The table lists 14 crystals of space group C2 that contain phosphorus with their volume per atom and band gap. All values were calculated with PBEsol in the unnamed code.

```
crystal       volume per atom (Å³)  band gap (eV)
Co6AsP                        10.9            0.0
Ga3As2PO12                    13.5            3.5
AlGaP2O8                      14.7            4.9
Nb4AsP3                       15.9            0.0
Nb4As3P                       16.7            0.0
Cu3Si2GeP6                    17.6            0.0
Cu3PSe2S2                     18.3            0.4
Zn2Si2As3P                    20.6            1.0
Mg3Si2GeP6                    21.0            0.5
AlGaP2S8                      21.7            1.8
Cd2SiGeAs2P2                  22.8            0.7
GaPSe2S2                      23.8            1.5
AlGaP2Se8                     24.8            0.9
Hg2Ge2Sb3P                    28.5            0.0
```

In this table, the band gap does not follow the volume per atom in any clear way. In the series AlGaP2O8 4.9 eV, AlGaP2S8 1.8 eV, AlGaP2Se8 0.9 eV, only one element changes, moving down its group. The band gap decreases every time. For the 5 crystals that contain gallium, the band gap averages 2.5 eV. For all others it averages 0.3 eV.